Crystals of space group P-4m2 that contain tellurium and their calculated lattice parameter a and band gap

The lattice parameter a and band gap of 10 crystals of space group P-4m2 that contain tellurium, calculated at the LDA level with GPAW 26.7.0, are listed in the table.

| crystal | a (Å) | band gap (eV) |
|---|---|---|
| Al3CuAs2Te2 | 4.08 | 0.74 |
| HgCdTe2 | 4.53 | 0.00 |
| ZnHg3Te4 | 4.46 | 0.00 |
| Be4Te3Se | 3.85 | 1.70 |
| Hg2TeSe | 4.43 | 0.00 |
| InCuTe2 | 4.32 | 0.00 |
| Zn2TeSe | 4.09 | 0.95 |
| Cd2TeSe | 4.39 | 0.36 |
| ZnCdTe2 | 4.36 | 0.87 |
| Be2TeSe | 3.77 | 1.68 |

A broad inverse correlation between band gap and lattice parameter a is observed, with a larger band gap mostly going together with a smaller lattice parameter a. This tendency is not followed by Cd2TeSe and InCuTe2. Although the band gap of Cd2TeSe is larger (0.36 eV against 0.00 eV), its lattice parameter a of 4.39 Å is larger than the 4.32 Å of InCuTe2. For the series Zn2TeSe 0.95 eV, Cd2TeSe 0.36 eV, Hg2TeSe 0.00 eV, obtained by moving one element down its group, each step is accompanied by a decrease in band gap. The 3 crystals that contain mercury show a mean band gap of 0.00 eV, compared with 0.90 eV for the remaining ones.